This memo covers 6 crystals of space group R3m. Their Young's modulus, volume per atom, Poisson's ratio and bulk modulus come from PBE+D3(BJ) calculations run in CP2K and are given in the table that follows.

```
crystal      Young's modulus (GPa)  volume per atom (Å³)  Poisson's ratio  bulk modulus (GPa)
InTe                            35                 35.57           0.2637                24.6
Ga2In2Sb3As                     58                 30.61           0.2962                47.0
GaInSbAs                        59                 29.07           0.2972                48.4
BiSbSe3                         66                 27.36           0.2376                41.5
Al5As3P2                       112                 21.82           0.2616                78.0
AlBSbN                         154                 14.49           0.2721               112.8
```

Of the crystals listed, InTe has the largest volume per atom (35.57 Å³) and AlBSbN has the smallest volume per atom (14.49 Å³). Sorted by volume per atom, the crystals appear in exactly the reverse order of their sorting by Young's modulus, without exception. Averaged over the 3 crystals that contain indium, the volume per atom is 31.75 Å³, compared with 21.22 Å³ for the remaining crystals.